## Point defects in crystals that contain sulfur compared by defect formation energy and gap between filled and empty levels

Here are 19 point defects in crystals that contain sulfur, each with its defect formation energy and gap between filled and empty levels as calculated by PBEsol. The calculations were run in Quantum ESPRESSO.

| crystal | crystal structure | defect | defect formation energy (eV) | gap between filled and empty levels (eV) |
|---|---|---|---|---|
| BeSO4 | I-4 | Be interstitial, cell of 31 atoms | 0.15 | 4.529 |
| ZnS | R3m | S vacancy (site 3 of 5), cell of 29 atoms | 3.68 | 2.104 |
| Mg4Se3S | Pm | S vacancy, cell of 31 atoms | 4.21 | 1.900 |
| MgZnCdS3 | P3m1 | Mg-on-Zn antisite, cell of 24 atoms | −1.30 | 1.807 |
| SiSn3S8 | – | Si-on-Sn antisite (site 1 of 2), sheet, cell of 24 atoms | −0.42 | 1.154 |
| SrMg2CS | P3m1 | S interstitial, cell of 31 atoms | −0.40 | 0.967 |
| Ag2GeS3 | Cmc2_1 | S vacancy (next to 1 Ge), cell of 35 atoms | 1.18 | 0.838 |
| Be5SO4 | R3m | O vacancy (site 3 of 4), cell of 39 atoms | 7.39 | 0.699 |
| Zn2CdHgS4 | P3m1 | Cd-on-Zn antisite (site 1 of 2), +2.4% biaxial strain in the (0001) plane, cell of 32 atoms | 0.18 | 0.652 |
| ZnCd2Te2S | P3m1 | Te-on-Cd antisite (next to 3 S and 1 Te), cell of 24 atoms | 2.71 | 0.349 |
| CoSbS | P2_13 | Sb-on-Co antisite, cell of 24 atoms | 3.41 | 0.100 |
| Na4Ag4Te2SeS | I4mm | Se-on-Ag antisite, cell of 24 atoms | 1.07 | 0.000 |
| ZrS2 | P2_1/c | Zr interstitial, cell of 25 atoms | 3.27 | 0.000 |
| Sc2CS | R3m | C vacancy, cell of 27 atoms | 0.59 | 0.000 |
| Hg2SeS | P-4m2 | Hg-on-S antisite, cell of 32 atoms | 1.79 | 0.000 |
| Zn2TeS | P3m1 | Te-on-Zn antisite (site 6 of 6), cell of 36 atoms | 3.13 | 0.000 |
| AlTlSeS | R3m | Al-on-Se antisite, cell of 28 atoms | 3.04 | 0.000 |
| Zn5Se2S3 | R3m | Zn vacancy (site 4 of 5), cell of 29 atoms | 3.79 | 0.000 |
| SnPbSeS | R3m | Sn-on-S antisite, cell of 28 atoms | 2.21 | 0.000 |

- The defect formation energy does not appear to follow the gap between filled and empty levels in any clear way for this set of crystals.
- The highest defect formation energy belongs to the O vacancy in Be5SO4 (7.39 eV), while the Mg-on-Zn antisite in MgZnCdS3 has the lowest (−1.30 eV).
- Of the crystals in the table, 3 contain cadmium. Their mean defect formation energy is 0.53 eV, against 2.38 eV for the others.

All defects are treated as neutral, with energies given for atoms exchanged with the pure elements.